Table of band gap, electron affinity and ionisation energy for a set of films with (11-20) faces

For 13 films with (11-20) faces, the band gap, electron affinity and ionisation energy have been calculated with HSE06, using VASP. The results are collected in the table below. Structural relaxation had been carried out in advance with PBE, and the resulting geometries were used as given.

| crystal | crystal structure | film | band gap (eV) | electron affinity (eV) | ionisation energy (eV) |
|---|---|---|---|---|---|
| Cd2TeSe(11-20) | P3m1 | 6.8 Å | 2.4 | 3.71 | 6.144 |
| AlP(11-20) | wurtzite | 15.5 Å | 2.6 | 3.54 | 6.180 |
| InCuTe2(11-20) | P3m1 | 6.6 Å | 1.1 | 4.21 | 5.323 |
| SrMg2N2(11-20) | P-3m1 | 3.6 Å | 1.3 | 2.34 | 3.608 |
| Hg2TeSe(11-20) | P3m1 | 4.6 Å | 2.2 | 3.69 | 5.853 |
| GaInSbAs(11-20) | R3m | 8.8 Å | 1.4 | 3.73 | 5.107 |
| HgCdSe2(11-20) | P3m1 | 8.8 Å | 1.8 | 4.39 | 6.222 |
| LiMgH3(11-20) | R3c | 5.0 Å | 4.0 | 1.91 | 5.868 |
| GeSn2Te2Se(11-20) | P3m1 | 6.5 Å | 0.9 | 4.05 | 4.962 |
| ZnTe(11-20) | wurtzite | 6.5 Å | 2.8 | 3.17 | 6.016 |
| Ga2In2AsP3(11-20) | R3m | 4.1 Å | 2.5 | 3.35 | 5.881 |
| SrSb2O6(11-20) | P-31m | 10.7 Å | 3.6 | 4.79 | 8.370 |
| GaInSb2(11-20) | P3m1 | 9.1 Å | 1.5 | 3.65 | 5.125 |

Crystals with a higher ionisation energy tend to have a larger band gap as well, although the relation is not strict. HgCdSe2(11-20) and LiMgH3(11-20) form an exception: the higher ionisation energy belongs to HgCdSe2(11-20) (6.222 eV, compared with 5.868 eV), whereas its band gap (1.8 eV) is smaller than that of LiMgH3(11-20) (4.0 eV). An almost identical ionisation energy, 5.868 eV for LiMgH3(11-20) and 5.881 eV for Ga2In2AsP3(11-20), does not lead to a similar band gap. The values are 4.0 eV and 2.5 eV. The highest ionisation energy in the table belongs to SrSb2O6(11-20) (8.370 eV), the lowest to SrMg2N2(11-20) (3.608 eV).